Calculated energy above the bulk, electron affinity and band gap of single layers

SIESTA 5.4.2 was used with PBEsol+D3(BJ) to calculate the energy above the bulk, electron affinity and band gap of 9 single layers. The table gives the results.

| crystal | energy above the bulk (J/m²) | electron affinity (eV) | band gap (eV) |
|---|---|---|---|
| MgCdH4O4 | 1.02 | 1.27 | 2.9 |
| Bi2Te3 | 0.82 | 4.17 | 1.2 |
| Bi3SbTe6 | 0.81 | 4.14 | 1.0 |
| Bi2Se3 | 0.76 | 4.94 | 1.0 |
| SnSe2 | 0.67 | 5.24 | 0.8 |
| InTe | 0.55 | 3.64 | 1.8 |
| MgBr2 | 0.39 | 1.91 | 5.2 |
| LiBiBr2Cl2 | 0.37 | 3.74 | 3.0 |
| ZnCdCl4 | 0.33 | 3.48 | 4.4 |

The electron affinity ranges from 1.27 eV for MgCdH4O4 to 5.24 eV for SnSe2. In most pairs of crystals, the one with the larger electron affinity has the smaller band gap. Check ZnCdCl4 and MgCdH4O4 for yourself. ZnCdCl4 has the larger electron affinity (3.48 eV, against 1.27 eV for MgCdH4O4), yet its band gap (4.4 eV) is larger than that of MgCdH4O4 (2.9 eV).